### Films that contain oxygen: mean nearest-neighbour distance and surface energy

For 11 films that contain oxygen, the mean nearest-neighbour distance and surface energy were calculated with PET-OMat-S using UPET 0.3.1, and the results are given below.

| crystal | crystal structure | film | mean nearest-neighbour distance (Å) | surface energy (J/m²) |
|---|---|---|---|---|
| CsCuO(100) | Cmcm | 11.8 Å | 2.22 | 0.20 |
| SrEuO2(110) | P4/mmm | 7.7 Å | 2.51 | 0.38 |
| AgBiO2(010) | C2/m | 5.3 Å | 2.08 | 0.42 |
| CdO(110) | zinc blende | 10.9 Å | 2.18 | 0.71 |
| BaCeO3(001) | Pnma | 6.2 Å | 2.25 | 0.74 |
| HfVO4(010) | Cmmm | 10.0 Å | 1.96 | 0.88 |
| YTaO4(110) | C2/c | 4.7 Å | 1.95 | 0.93 |
| HfO2(100) | P4_2/nmc | 7.2 Å | 2.02 | 0.97 |
| GeSnO4(010) | Cmmm | 9.8 Å | 1.96 | 1.02 |
| ThSiO4(110) | I4_1/amd | 7.6 Å | 1.77 | 1.05 |
| NaFeO2(11-20) | R-3m | 6.1 Å | 1.92 | 1.61 |

Among these crystals, the surface energy is highest for NaFeO2(11-20) (1.61 J/m²) and lowest for CsCuO(100) (0.20 J/m²). Crystals with a higher surface energy mostly have a smaller mean nearest-neighbour distance. BaCeO3(001) and AgBiO2(010) break the pattern. The surface energy is 0.74 J/m² for BaCeO3(001) and 0.42 J/m² for AgBiO2(010), yet the mean nearest-neighbour distance of BaCeO3(001), 2.25 Å, is larger than the 2.08 Å of AgBiO2(010).